The table below covers 9 crystals that contain selenium. The formation energy, density and band gap in it were calculated with PBEsol, using SIESTA.

```
crystal,structure,formation energy (eV/atom),density (g/cm³),band gap (eV)
Mg4TeSeS2,P-4m2,-1.2032,2.890,1.6
BiSbTe2Se,C2,-0.1236,7.072,0.0
TaCu3Te2Se2,Cmm2,-0.2418,6.851,1.1
Sn2SeS3,R-3m,-0.4370,4.647,0.6
HgSnTeSe,Pmm2,-0.2527,7.940,0.0
Hg4Te3Se,R3m,-0.1789,7.865,0.0
TaAg3Te2Se2,Cmm2,-0.1987,6.219,1.3
Sn2SeS,P4/mmm,-0.5065,5.635,0.0
LuScTa2Se8,Cm,-0.9178,6.369,0.5
```

A crystal with a higher density here usually has a smaller band gap, though it isn't a strict rule. Not every crystal fits, though. TaCu3Te2Se2 has a density of 6.851 g/cm³ against 5.635 g/cm³ for Sn2SeS, but its band gap, at 1.1 eV, is larger than the 0.0 eV of Sn2SeS.

Whether all of these crystals can be made is a separate question that calculations of this kind do not answer, since some exist only on paper.